What follows are the calculated maximum atomic spin moment and gap between filled and empty levels of 10 fluorine interstitials. The method was PBEsol, and the program was Quantum ESPRESSO.

```
crystal  crystal structure                                                                      defect  max. spin moment of an atom (μB)  gap between filled and empty levels (eV)
NaF              rock salt                                            F interstitial, cell of 33 atoms                             0.437                                      1.38
BeO               wurtzite                                            F interstitial, cell of 37 atoms                             0.440                                      1.15
CrGaO3                 R32                                            F interstitial, cell of 41 atoms                             2.241                                      0.81
CsCl             CsCl type                                            F interstitial, cell of 33 atoms                             0.366                                      0.71
SiGeO4                P2_1                                            F interstitial, cell of 25 atoms                             0.470                                      0.58
CrF3                  R-3c                                            F interstitial, cell of 33 atoms                             2.240                                      0.44
BaPbF6                R-3m  F interstitial, +1.6% biaxial strain in the (0001) plane, cell of 25 atoms                             0.361                                      0.36
V2CoO6                C2/m                                            F interstitial, cell of 28 atoms                             2.494                                      0.00
VF2                 rutile   F interstitial, +0.5% biaxial strain in the (001) plane, cell of 25 atoms                             2.131                                      0.00
Ga3InO6                 R3                                            F interstitial, cell of 41 atoms                             0.207                                      0.00
```

There is no clear link between the maximum atomic spin moment and the gap between filled and empty levels in these crystals. At the top of the maximum atomic spin moment scale sits the F interstitial in V2CoO6, with 2.494 μB. At the bottom sits the F interstitial in Ga3InO6, with 0.207 μB.